Calculated distance to the site's neighbours, maximum gap near the Fermi level and change in volume per atom of point defects in crystals that contain bismuth

We report calculated distance to the site's neighbours, maximum gap near the Fermi level and change in volume per atom for 6 point defects in crystals that contain bismuth. Calculations used PBE+D3(BJ) in CP2K.

| crystal | crystal structure | defect | mean distance to neighbours (Å) | max. gap near the Fermi level (eV) | change in volume (%) |
|---|---|---|---|---|---|
| K3BiO3 | P2_13 | Pb-doped, cell of 28 atoms | 2.1611 | 2.4 | 0.0 |
| BiSb3Te5S | R3m | Se-doped, cell of 40 atoms | 2.8500 | 0.2 | -0.7 |
| Bi2TeSe2 | R-3m | 12.5% As | 2.8728 | 0.4 | -1.4 |
| BiSbSe3 | Pnma | 12.5% Sn | 3.0234 | 0.6 | -0.4 |
| Bi5Sb3 | R3m | Pb-doped, cell of 32 atoms | 3.0845 | 0.2 | -0.2 |
| Ca4Bi2O | I4/mmm | 25% Te | 3.3000 | 1.0 | -1.0 |

Crystals that contain antimony (3 in total) show a mean maximum gap near the Fermi level of 0.3 eV, compared with 1.3 eV for the others. Maximum gap near the Fermi level and change in volume per atom show no systematic correlation here.